### Table of lattice parameter b and density for crystals of space group P-1 that contain oxygen

This entry records lattice parameter b and density of 13 crystals of space group P-1 that contain oxygen. The values were calculated with LDA, using VASP.

<table>
<tr><th>crystal</th><th>b (Å)</th><th>density (g/cm³)</th></tr>
<tr><td>Ca4HfSn3O12</td><td>5.6513</td><td>6.10</td></tr>
<tr><td>VCdAsO6</td><td>6.6295</td><td>5.46</td></tr>
<tr><td>Sc2TaNbO8</td><td>5.6150</td><td>6.03</td></tr>
<tr><td>CsZnBP2O8</td><td>7.6699</td><td>3.74</td></tr>
<tr><td>HfGe2SnO8</td><td>5.4432</td><td>7.48</td></tr>
<tr><td>HfWSiGeO8</td><td>5.3795</td><td>8.20</td></tr>
<tr><td>ZrHfSiGeO8</td><td>5.4503</td><td>6.64</td></tr>
<tr><td>HfSiGeSnO8</td><td>5.4158</td><td>7.12</td></tr>
<tr><td>CsZnBAs2O8</td><td>7.8205</td><td>4.27</td></tr>
<tr><td>KLi4NbO5</td><td>5.7967</td><td>3.51</td></tr>
<tr><td>KLi4TaO5</td><td>5.8005</td><td>4.79</td></tr>
<tr><td>TaVCdO6</td><td>6.7770</td><td>6.67</td></tr>
<tr><td>HfGeSn2O8</td><td>5.5807</td><td>7.56</td></tr>
</table>

The density ranged from 3.51 g/cm³ for KLi4NbO5 to 8.20 g/cm³ for HfWSiGeO8. A tendency showed between density and lattice parameter b: as one rose, the other mostly fell.

The comparison of TaVCdO6 with Sc2TaNbO8 ran the other way. With 6.67 g/cm³ against 6.03 g/cm³, TaVCdO6 had the higher density, yet its lattice parameter b of 6.7770 Å was larger than the 5.6150 Å of Sc2TaNbO8. A similar density (6.64 g/cm³ for ZrHfSiGeO8, 6.67 g/cm³ for TaVCdO6) did not mean a similar lattice parameter b, which came out as 5.4503 Å and 6.7770 Å. The 5 crystals that contain germanium had a mean density of 7.40 g/cm³, the others one of 5.07 g/cm³.